## Calculated elastic constant C44, maximum zone-centre phonon frequency without LO shift and elastic constant C13 of crystals of space group R3

Each of the 12 crystals of space group R3 in the table was calculated with PET-MAD-S 1.6 using UPET, and the columns give their elastic constant C44, maximum zone-centre phonon frequency without LO shift and elastic constant C13.

```
crystal    C44 (GPa)  max. phonon at Γ, no LO shift (cm⁻¹)  C13 (GPa)
Cd2SiGeO6       39.6                                   748        108
HfCd2GeO6       39.2                                   679         99
Li2HfWS6         4.1                                   460         33
Ge3Sn3N8        61.1                                   815         89
Pd4SiSn3        17.4                                   323         74
Zr3Si3N8        73.7                                   911         91
LuAl2GaS6       34.9                                   369         58
Ru4SiPb3        32.7                                   379         60
Zr6CN3         112.5                                   566        100
Ru4SiSn3        56.7                                   349         90
Ta3W4           80.9                                   165        137
Ru4SiGe3        57.0                                   388         91
```

The maximum zone-centre phonon frequency without LO shift ranges from 165 cm⁻¹ for Ta3W4 to 911 cm⁻¹ for Zr3Si3N8. Knowing the maximum zone-centre phonon frequency without LO shift of a crystal in this table tells us little about its elastic constant C44. Taking the 3 crystals that contain nitrogen as one group and the rest as another, the mean maximum zone-centre phonon frequency without LO shift comes to 764 cm⁻¹ and 429 cm⁻¹. Exchanging one element for its heavier neighbours in the same group gives no steady trend in the maximum zone-centre phonon frequency without LO shift, as Ru4SiGe3 388 cm⁻¹, Ru4SiSn3 349 cm⁻¹, Ru4SiPb3 379 cm⁻¹ shows.